The gap between filled and empty levels and distance to the site's neighbours given here for 8 point defects in crystals that contain calcium came from r2SCAN+D4 calculations run in the unnamed code.

```
crystal	crystal structure	defect	gap between filled and empty levels (eV)	mean distance to neighbours (Å)
CaZn3O4	R3m	25% F	0.0	2.160
SrCa2F6	I4/mmm	10% In	0.7	2.427
Sr2Ca2BiSbO	I4mm	P-doped, cell of 35 atoms	1.2	3.251
Ca2Ga2O5	Ima2	S-doped, cell of 36 atoms	2.5	2.244
CaCu2S2	P-3m1	Se-doped, cell of 45 atoms	1.6	2.484
Ca3SiO	Imma	P-doped, cell of 30 atoms	0.0	2.591
Ca2SiO4	I4/mmm	2.78% Se	4.2	2.201
CaC2	C2/m	B-doped, cell of 24 atoms	1.1	1.361
```

A close match in distance to the site's neighbours (2.244 Å for S-doped Ca2Ga2O5, 2.201 Å for Ca2SiO4 with 2.78% Se) did not carry over to the gap between filled and empty levels, which was 2.5 eV and 4.2 eV respectively. In this set, the gap between filled and empty levels did not follow the distance to the site's neighbours in any clear way.